Below are the maximum atomic spin moment and maximum atomic orbital moment of 7 point defects in crystals that contain indium. All values were calculated with PBEsol+SOC in VASP. The calculations used crystal structures that had been relaxed beforehand with r2SCAN.

| crystal | crystal structure | defect | max. spin moment of an atom (μB) | max. orbital moment of an atom (μB) |
|---|---|---|---|---|
| InHgAsSe | R3m | Ti-doped, cell of 28 atoms | 0.66 | 0.02 |
| In2Pt | antifluorite | Mn-doped, cell of 24 atoms | 3.26 | 0.03 |
| In2O3 | R-3c | 25% Li | 0.33 | 0.00 |
| TaInO4 | P2/c | Ge-doped, cell of 24 atoms | 0.26 | 0.00 |
| Sr2In2O5 | Ima2 | P-doped, cell of 36 atoms | 0.33 | 0.00 |
| GaInO3 | P6_3/mmc | Co-doped, cell of 40 atoms | 1.67 | 0.01 |
| InCuSe2 | I-42d | 25% Ni | 0.69 | 0.13 |

The maximum atomic spin moment of Mn-doped In2Pt, 3.26 μB, is the largest value in the table, and that of Ge-doped TaInO4, 0.26 μB, is the smallest. Crystals with a larger maximum atomic orbital moment mostly have a larger maximum atomic spin moment as well. An exception is Ti-doped InHgAsSe, whose maximum atomic orbital moment of 0.02 μB is larger than that of Co-doped GaInO3 (0.01 μB), while its maximum atomic spin moment, 0.66 μB, is smaller than that of Co-doped GaInO3, 1.67 μB.